### Overview of distance to the site's neighbours and change in volume per atom in nitrogen-doped crystals

Calculated with PET-OMat-S in UPET, the distance to the site's neighbours and change in volume per atom of 11 nitrogen-doped crystals are collected in the table below.

```
crystal  crystal structure                     defect  mean distance to neighbours (Å)  change in volume (%)
CdO              rock salt  N-doped, cell of 32 atoms                             2.37                   0.3
Nb4C3                 R-3m  N-doped, cell of 28 atoms                             2.29                  -0.2
SiSnC2              P6_3mc  N-doped, cell of 32 atoms                             2.11                  -0.4
Al2AsP                P3m1  N-doped, cell of 48 atoms                             2.06                  -2.5
Ir3S8                  R-3  N-doped, cell of 33 atoms                             2.03                  -1.8
Al2CS                  R3m  N-doped, cell of 64 atoms                             2.01                  -0.5
HfTi3O8                 Pm  N-doped, cell of 24 atoms                             1.99                   0.0
MgZn2O3                 Cm  N-doped, cell of 36 atoms                             1.97                   0.2
HfSiC2                P3m1  N-doped, cell of 32 atoms                             1.82                  -0.7
MnB2                P6/mmm  N-doped, cell of 24 atoms                             1.58                   1.5
CoSO4                 Cmcm  N-doped, cell of 36 atoms                             1.56                   0.1
```

There is no clear link between distance to the site's neighbours and change in volume per atom among these crystals. With 2.37 Å, N-doped CdO has the largest distance to the site's neighbours listed, while N-doped CoSO4 has the smallest at 1.56 Å.